## Fermi velocity, mean nearest-neighbour distance, density and density of states near the Fermi level across crystals that contain palladium

Listed are 14 crystals that contain palladium with their Fermi velocity, mean nearest-neighbour distance, density and density of states near the Fermi level, as calculated with TPSS in VASP.

```
crystal      structure  mean Fermi velocity (×10⁵ m/s)  mean nearest-neighbour distance (Å)  density (g/cm³)  DOS within 0.2 eV of the Fermi level (states/eV per atom)
Co2Pd           P4/mmm                             2.7                                 2.51             7.77                                                        1.2
MnCoPdPt          P4mm                             2.8                                 2.52            12.69                                                        1.2
Mn2CoPd         P4/mmm                             3.6                                 2.54             8.70                                                        0.5
Al2Pd     antifluorite                            10.7                                 2.56             5.15                                                        0.4
MnNiPdPt          Pmmm                             3.6                                 2.65            12.71                                                        0.8
MnGaPd2        Heusler                             6.5                                 2.66             9.68                                                        0.5
PdTe2        CdI2 type                             6.5                                 2.72             8.02                                                        0.5
FePd3       Cu3Au type                             3.0                                 2.73            10.87                                                        0.8
TaPd3           I4/mmm                             5.3                                 2.76            13.63                                                        0.4
AuPd         CsCl type                             4.3                                 2.76            15.55                                                        0.8
InPdSn2          P-3m1                             7.4                                 2.77             7.86                                                        0.4
PdPt            P4/mmm                             3.3                                 2.77            16.61                                                        1.9
PdSn              R-3m                             6.8                                 2.81             9.94                                                        0.5
PdSn         CsCl type                             8.3                                 2.88            10.13                                                        0.5
```

In most cases, the Fermi velocity decreases as the density of states near the Fermi level increases. An exception: the density of states near the Fermi level of PdSn (CsCl type) is higher than that of TaPd3 (0.5 states/eV per atom against 0.4 states/eV per atom), whereas its Fermi velocity is higher (8.3 ×10⁵ m/s against 5.3 ×10⁵ m/s). The mean Fermi velocity is 3.0 ×10⁵ m/s for the 3 crystals that contain cobalt and 6.0 ×10⁵ m/s for the remainder.